**Computed density and net spin moment per atom of crystals of space group P4/nmm**

For 13 crystals of space group P4/nmm, the density and net spin moment per atom given below were calculated with PBEsol using Quantum ESPRESSO 7.5. The formula alone fixes the mean atomic mass, so this column is not a calculated result.

| crystal | density (g/cm³) | mean atomic mass (u) | net moment per atom (μB) |
|---|---|---|---|
| TiHg | 11.38 | 124.2 | 0.135 |
| FeRu | 10.72 | 78.5 | 1.085 |
| Co2Ni | 9.41 | 58.9 | 1.318 |
| MnFeSb | 8.39 | 77.5 | 0.000 |
| LaCoAsO | 7.19 | 72.2 | 0.125 |
| MnFeP | 6.98 | 47.3 | 0.000 |
| LaMnSi | 6.20 | 74.0 | 0.602 |
| BaCoS2 | 5.35 | 65.1 | 0.026 |
| CaMnSn | 4.98 | 71.2 | 1.239 |
| RbMnSb | 4.91 | 87.4 | 0.000 |
| BaCrS2 | 4.56 | 63.4 | 0.990 |
| NaMnAs | 4.42 | 50.9 | 0.000 |
| CaMnSi | 3.56 | 41.0 | 0.620 |

Knowing the net spin moment per atom of a crystal in this table says little about its density.